Volume per atom, shear modulus, Grüneisen parameter and entropy at 298 K for crystals that contain selenium

This table lists volume per atom, shear modulus, Grüneisen parameter and entropy at 298 K for 12 crystals that contain selenium. All values were calculated with PET-OMAD-S in UPET.

| crystal | volume per atom (Å³) | shear modulus (GPa) | Grüneisen parameter at 300 K | entropy at 298 K (J/(K·mol of atoms)) |
|---|---|---|---|---|
| MgZn2Se3 (P3m1) | 23.6 | 22 | 0.64 | 35.8 |
| Zn3CdSe4 (P-43m) | 23.7 | 25 | 0.72 | 37.9 |
| ZnBeSe2 (P-4m2) | 19.5 | 38 | 0.80 | 28.8 |
| ZnCu2GeSe4 (I-42m) | 21.4 | 26 | 0.80 | 37.1 |
| Li8SeS3 (Pm-3m) | 15.6 | 30 | 1.36 | 21.5 |
| Ca4SeS3 (Pm-3m) | 23.1 | 39 | 1.56 | 30.1 |
| RhSe2 (Pa-3) | 17.9 | 49 | 1.74 | 33.7 |
| CaPb3Se4 (Pm-3m) | 27.8 | 24 | 1.83 | 48.1 |
| CdSnSe2 (R-3m) | 24.3 | 23 | 2.22 | 46.5 |
| Cd3TeSe2 (P-3m1) | 23.8 | 24 | 2.37 | 47.9 |
| Pb3TeSe2 (P-3m1) | 30.0 | 24 | 2.41 | 53.5 |
| BaCu2Se2 (I4/mmm) | 20.7 | 24 | 2.69 | 44.5 |

The shear modulus ranges from 22 GPa for MgZn2Se3 to 49 GPa for RhSe2. Where the shear modulus is higher, the volume per atom is usually smaller. CaPb3Se4 and MgZn2Se3 run against this tendency. The shear modulus of CaPb3Se4 is higher, at 24 GPa against 22 GPa. Yet its volume per atom is larger, at 27.8 Å³ against 23.6 Å³.